Calculated quantities: density, Fermi velocity, density of states near the Fermi level and mean nearest-neighbour distance. Set: 13 crystals that contain molybdenum. Method: PBE. Program: GPAW 26.7.0.

| crystal | structure | density (g/cm³) | mean Fermi velocity (×10⁵ m/s) | DOS within 0.2 eV of the Fermi level (states/eV per atom) | mean nearest-neighbour distance (Å) |
|---|---|---|---|---|---|
| WMoC2 | Imm2 | 12.1 | 5.26 | 0.19 | 2.20 |
| NbMoCN | P4/mmm | 8.4 | 5.97 | 0.57 | 2.18 |
| HfMoN2 | P4/mmm | 11.4 | 4.80 | 0.66 | 2.22 |
| CrMoC | P3m1 | 7.9 | 4.16 | 0.67 | 2.02 |
| IrMo | Pmma | 16.0 | 5.46 | 0.71 | 2.73 |
| MoN | rock salt | 9.0 | 5.89 | 0.86 | 2.17 |
| Ir3Mo | P-6m2 | 19.0 | 4.52 | 0.89 | 2.72 |
| AlFe2Mo | Heusler | 7.8 | 1.79 | 0.91 | 2.53 |
| ReMo | R-3m | 15.2 | 6.29 | 0.91 | 2.79 |
| Ta2Mo | I4/mmm | 14.6 | 4.80 | 0.96 | 2.78 |
| MnMo | Cmmm | 9.1 | 4.25 | 0.98 | 2.58 |
| TaVMo | P3m1 | 11.4 | 3.73 | 1.10 | 2.69 |
| RuWMo2 | Heusler | 12.8 | 3.54 | 1.30 | 2.72 |

The highest density in the table belongs to Ir3Mo (19.0 g/cm³), the lowest to AlFe2Mo (7.8 g/cm³). Crystals with a higher density mostly have a larger mean nearest-neighbour distance as well. The tendency does not hold for WMoC2 compared with MnMo. Although the density of WMoC2 is higher (12.1 g/cm³ against 9.1 g/cm³), its mean nearest-neighbour distance, 2.20 Å, is smaller than the 2.58 Å of MnMo. MoN and AlFe2Mo also run counter to the tendency. Of the two, MoN has the higher density (9.0 g/cm³ versus 7.8 g/cm³), while its mean nearest-neighbour distance is smaller (2.17 Å versus 2.53 Å). Volumes obtained with PBE are usually slightly larger than measured ones. The densities are correspondingly slightly too low.